# Computed maximum shift of a host atom and maximum gap near the Fermi level of point defects in crystals that contain lead

The table lists maximum shift of a host atom and maximum gap near the Fermi level for 8 point defects in crystals that contain lead, calculated at the r2SCAN level with the unnamed code.

| crystal | crystal structure | defect | max. shift of a host atom (Å) | max. gap near the Fermi level (eV) |
|---|---|---|---|---|
| Pb7TeSe5S | R3m | Se vacancy (site 1 of 5), cell of 41 atoms | 0.268 | 0.6 |
| MgSn2Pb2Se5 | Imm2 | Sn vacancy (site 2 of 2), cell of 29 atoms | 0.303 | 0.5 |
| Mg2SnPbSe4 | Pmm2 | Se vacancy (site 3 of 4), cell of 31 atoms | 0.369 | 0.3 |
| MoPbO4 | I4_1/a | Mo interstitial, cell of 25 atoms | 0.431 | 1.0 |
| MgPbTeSe | R3m | Te-on-Pb antisite, cell of 28 atoms | 0.455 | 0.7 |
| PbSO3 | P2_1/m | Li interstitial, cell of 41 atoms | 0.530 | 3.5 |
| PbSe | rock salt | Se interstitial, cell of 33 atoms | 0.577 | 0.4 |
| Ba2TiPbO6 | P4mm | F interstitial, cell of 31 atoms | 1.897 | 0.4 |

In this set, maximum shifts of a host atom and maximum gaps near the Fermi level vary without any clear connection.